The table below gives the volume per atom and lattice parameter c of 6 crystals of space group P4/nmm, as calculated with PBEsol+D3 in SIESTA.

\begin{tabular}{lrr}
\hline
crystal & volume per atom (Å³) & c (Å) \\
\hline
LaTeCl & 27.33 & 8.188 \\
BaIF & 27.32 & 7.846 \\
BaBrF & 24.15 & 7.390 \\
BaClF & 22.31 & 7.164 \\
LaClO & 18.67 & 6.819 \\
BaSnF4 & 16.59 & 10.420 \\
\hline
\end{tabular}

- The volume per atom ranges from 16.59 Å³ for BaSnF4 to 27.33 Å³ for LaTeCl.
- When the crystals are compared by lattice parameter c and by volume per atom, no clear connection between the two is found.
- When one element is exchanged for heavier members of the same group, as in BaClF 22.31 Å³, BaBrF 24.15 Å³, BaIF 27.32 Å³, the volume per atom rises at each step.